### Computed values for crystals of three elements: mean nearest-neighbour distances

The following data cover 14 crystals of three elements. Their mean nearest-neighbour distances were calculated with PET-OMAD-S, using UPET 0.3.1. Unlike the other values, the mean atomic mass is fixed by the formula and was not calculated.

| crystal | structure | mean nearest-neighbour distance (Å) | mean atomic mass (u) |
|---|---|---|---|
| NiPt2Ge2 | Amm2 | 2.4672 | 118.82 |
| Nb5C2N3 | R-3m | 2.1856 | 53.06 |
| LaVO4 | I4_1/amd | 1.8381 | 42.31 |
| Cd6SeS5 | P31m | 2.5314 | 76.14 |
| Ge3Se4O2 | P1 | 2.0505 | 62.86 |
| SnPb5Se6 | C2/m | 3.0107 | 135.71 |
| Ta4VC5 | I4/mmm | 2.1478 | 83.48 |
| Cu3PS4 | I-42m | 2.1593 | 43.73 |
| TiSiGe | Pmc2_1 | 2.5399 | 49.53 |
| Ge5SnN8 | Pm | 1.8505 | 42.42 |
| ZnHgS2 | P-4m2 | 2.3849 | 82.52 |
| CaMgC4 | Cm | 1.6240 | 18.74 |
| Si2SnO6 | C222 | 1.6539 | 30.10 |
| SrCaSn | Pnma | 3.2495 | 82.14 |

At 3.2495 Å, the mean nearest-neighbour distance of SrCaSn is the largest in the table. The mean nearest-neighbour distance of CaMgC4, at 1.6240 Å, is the smallest. Crystals with a higher mean atomic mass tend to have a larger mean nearest-neighbour distance as well. Ta4VC5 is an exception: its mean atomic mass is higher than that of TiSiGe (83.48 u against 49.53 u), yet its mean nearest-neighbour distance is smaller (2.1478 Å against 2.5399 Å). The comparison of NiPt2Ge2 with SrCaSn gives a further exception. The mean atomic mass is 118.82 u for NiPt2Ge2 and 82.14 u for SrCaSn, so NiPt2Ge2 has the higher mean atomic mass, yet its mean nearest-neighbour distance of 2.4672 Å is smaller than the value of 3.2495 Å for SrCaSn.